# Longitudinal speed of sound, formation energy and mean nearest-neighbour distance calculated for crystals of four elements

The table contains 15 crystals of four elements together with their longitudinal speed of sound, formation energy and mean nearest-neighbour distance, which were calculated with PET-MAD-S 1.6 in UPET.

\begin{tabular}{lrrr}
\hline
crystal & longitudinal speed of sound (km/s) & formation energy (eV/atom) & mean nearest-neighbour distance (Å) \\
\hline
Pb4TeSe2S (C2/m) & 3.1 & -0.6310 & 3.0732 \\
GeSn2Te2Se (P-3m1) & 3.5 & -0.2302 & 3.0124 \\
SnPb5Se3S3 (Cm) & 3.3 & -0.6448 & 2.9830 \\
Zn2Cd3HgTe6 (P1) & 3.2 & -0.5221 & 2.7111 \\
AlIn2Sb2P (P3m1) & 4.1 & -0.2220 & 2.6457 \\
GaIn3Sb3P (R3m) & 3.8 & -0.2285 & 2.5936 \\
AlInSbP (Pm) & 4.6 & -0.3125 & 2.5231 \\
PdPt3Si3Ge (Pm) & 4.5 & -0.6102 & 2.4465 \\
MgZn2SeS2 (I-4m2) & 5.2 & -1.1789 & 2.3870 \\
HfTiAsC (P3m1) & 5.4 & -0.9041 & 2.3313 \\
HfTaW2N4 (Cm) & 6.0 & -0.9401 & 2.1824 \\
V2WCN2 (P3m1) & 7.9 & -0.8887 & 2.1013 \\
Al3In3PN5 (P3m1) & 6.6 & -0.6114 & 1.9996 \\
YScAl4N6 (Pm) & 7.9 & -1.4670 & 1.9811 \\
Al3GaB2N6 (P3m1) & 9.8 & -1.0638 & 1.7272 \\
\hline
\end{tabular}

When the crystals were compared, those with a higher longitudinal speed of sound mostly had a smaller mean nearest-neighbour distance. An exception to this was GeSn2Te2Se: its longitudinal speed of sound (3.5 km/s) was higher than that of Zn2Cd3HgTe6 (3.2 km/s), but its mean nearest-neighbour distance (3.0124 Å) was larger than that of Zn2Cd3HgTe6 (2.7111 Å).